Ionisation energy, minimum direct gap and mean nearest-neighbour distance of films that contain arsenic

We calculated the ionisation energy, minimum direct gap and mean nearest-neighbour distance of 12 films that contain arsenic. The method was PBEsol, and the program was VASP 6.6.1.

| crystal | crystal structure | film | ionisation energy (eV) | minimum direct gap (eV) | mean nearest-neighbour distance (Å) |
|---|---|---|---|---|---|
| AlGaAsN(11-20) | P3m1 | 3.6 Å | 5.517 | 2.2 | 1.96 |
| AlGaAsP(11-20) | – | 8 Å, As at the surface | 5.241 | 1.5 | 2.35 |
| Al3AsP2(010) | Imm2 | 11.7 Å | 5.497 | 1.5 | 2.36 |
| Ga5As4P(100) | Imm2 | 7.9 Å | 5.029 | 1.0 | 2.39 |
| Al4SbAs2P(11-20) | R3m | 8.1 Å | 5.192 | 1.1 | 2.43 |
| Al2InAs3(11-20) | P3m1 | 4.1 Å | 5.488 | 1.9 | 2.44 |
| AlGaSbAs(11-20) | P3m1 | 4.2 Å | 5.383 | 1.6 | 2.46 |
| AlInAs2(11-20) | R3m | 4.2 Å | 5.403 | 1.8 | 2.48 |
| ZnSnAs2(110) | I-42d | 8.3 Å | 4.874 | 0.8 | 2.48 |
| GaInAs2(11-20) | R3m | 6.2 Å | 4.973 | 0.6 | 2.49 |
| Ga3Sb2As(010) | Imm2 | 12.7 Å | 4.558 | 0.4 | 2.52 |
| In5SbAs4(11-20) | R3m | 6.6 Å | 4.858 | 0.6 | 2.65 |

The ionisation energy ranges from 4.558 eV for Ga3Sb2As(010) to 5.517 eV for AlGaAsN(11-20). Crystals with a larger minimum direct gap mostly have a higher ionisation energy as well. There are exceptions. Al3AsP2(010) and AlInAs2(11-20) are a counterexample. With 1.8 eV against 1.5 eV, AlInAs2(11-20) has the larger minimum direct gap. But its ionisation energy is lower: 5.403 eV, against 5.497 eV for Al3AsP2(010). Of the crystals here, 7 contain aluminium. For them the mean ionisation energy is 5.389 eV, against 4.858 eV for the others.